The table below lists density of states near the Fermi level, density and net spin moment per atom for 12 crystals that contain cobalt, calculated with r2SCAN in the unnamed plane-wave code. Unlike the other columns, mean atomic mass follows from the formula and was not calculated.

| crystal | structure | DOS within 0.2 eV of the Fermi level (states/eV per atom) | density (g/cm³) | net moment per atom (μB) | mean atomic mass (u) |
|---|---|---|---|---|---|
| Fe7Co | Cmmm | 0.63 | 8.072 | 2.520 | 56 |
| Fe4CoNi2Pt | P4/mmm | 0.80 | 10.297 | 1.929 | 74 |
| Co3Ni3Pd | R3m | 1.00 | 9.581 | 1.161 | 66 |
| MnCoOsSi | F-43m | 0.52 | 11.391 | 1.002 | 83 |
| CrCo2Ge | Heusler | 0.47 | 8.753 | 1.000 | 61 |
| NbCoCu | Imma | 0.93 | 8.942 | 0.737 | 72 |
| V2Co4Si3Ge | Amm2 | 0.74 | 6.384 | 0.541 | 49 |
| CoCu3 | Cu3Au type | 0.43 | 8.958 | 0.429 | 62 |
| SrCo2O3 | Cmmm | 0.41 | 5.377 | 0.417 | 42 |
| CaCoNiGe2 | I-4m2 | 0.44 | 6.167 | 0.221 | 61 |
| Sc2GaCo | P4/mmm | 0.46 | 5.256 | 0.195 | 55 |
| Al4CoNi3 | P4/mmm | 0.35 | 6.079 | 0.164 | 43 |

Density ranges from 5.256 g/cm³ for Sc2GaCo to 11.391 g/cm³ for MnCoOsSi. Mean atomic mass tends to follow density: the entries with a higher density mostly show a higher mean atomic mass. Compare Al4CoNi3 with Sc2GaCo: density 6.079 g/cm³ against 5.256 g/cm³, so Al4CoNi3 has the higher density. Its mean atomic mass, 43 u, is still lower than the 55 u of Sc2GaCo. Sc2GaCo is less dense than Al4CoNi3 because its atoms take up more room, 17.263 Å³ against 11.709 Å³. Its atoms are heavier, but density is mean atomic mass over volume per atom, and here the volume ratio is the bigger factor.